Mean nearest-neighbour distance and work function of films with (001) faces

We calculate the mean nearest-neighbour distance and work function of 13 films with (001) faces with PBEsol, using Quantum ESPRESSO 7.5, and collect the results in the table below.

| crystal | crystal structure | film | mean nearest-neighbour distance (Å) | work function (eV) |
|---|---|---|---|---|
| NbO2(001) | C2/m | 12.6 Å | 1.92 | 2.8 |
| BaCuPbO3(001) | – | 13 Å, Pb at the surface | 2.14 | 3.8 |
| TiB(001) | Pnma | 6.8 Å | 2.00 | 3.7 |
| Ti4VCN4(001) | Immm | 14.9 Å | 2.05 | 3.4 |
| ZnSnSb2(001) | P-4m2 | 14.1 Å | 2.87 | 4.6 |
| Y(001) | fcc | 12.4 Å | 3.43 | 2.8 |
| V(001) | bcc | 7.4 Å | 2.48 | 3.8 |
| TiNbN2(001) | I4_1/amd | 4.3 Å | 2.12 | 3.0 |
| Ti(001) | fcc | 12.3 Å | 2.79 | 4.2 |
| WP(001) | Pnma | 12.5 Å | 2.44 | 4.9 |
| YS(001) | – | 11 Å, Y at the surface | 2.69 | 2.5 |
| LaC2(001) | I4/mmm | 13.1 Å | 1.71 | 4.1 |
| ZrGe2(001) | Cmcm | 3.8 Å | 2.60 | 4.3 |

Sorting by work function does not bring the mean nearest-neighbour distance values into any clear order. WP(001) shows the largest work function in the table, at 4.9 eV, while YS(001) has the smallest, at 2.5 eV.